Table of formation energy, mean nearest-neighbour distance and density for crystals of space group Pm that contain platinum

Using UPET with PET-OMat-S, I obtained formation energy, mean nearest-neighbour distance and density for 8 crystals of space group Pm that contain platinum. These are listed in the table. I did not calculate the mean atomic mass. It is taken from the formula of each crystal.

```
crystal,formation energy (eV/atom),mean nearest-neighbour distance (Å),density (g/cm³),mean atomic mass (u)
Ni5Pd2PtSi8,-0.49,2.34,7.2,58
Fe2Ni8PdPt,-0.06,2.47,10.3,74
Ni2PtIrSi4,-0.59,2.34,9.5,77
NiPd2PtGe4,-0.40,2.47,9.8,95
PdPtIr2Si4,-0.69,2.42,11.1,100
NiPt3SiGe3,-0.46,2.44,11.7,111
Pt7IrSi8,-0.69,2.42,12.2,111
Pt8Si3Ge,-0.56,2.43,15.6,143
```

The 3 crystals that contain iridium have a mean formation energy of -0.66 eV/atom. The others have a mean of -0.39 eV/atom. In most cases I see a higher formation energy go along with a larger mean nearest-neighbour distance. An exception is PdPtIr2Si4: its mean nearest-neighbour distance (2.42 Å) is larger than that of Ni5Pd2PtSi8 (2.34 Å), yet its formation energy (-0.69 eV/atom) is lower than that of Ni5Pd2PtSi8 (-0.49 eV/atom).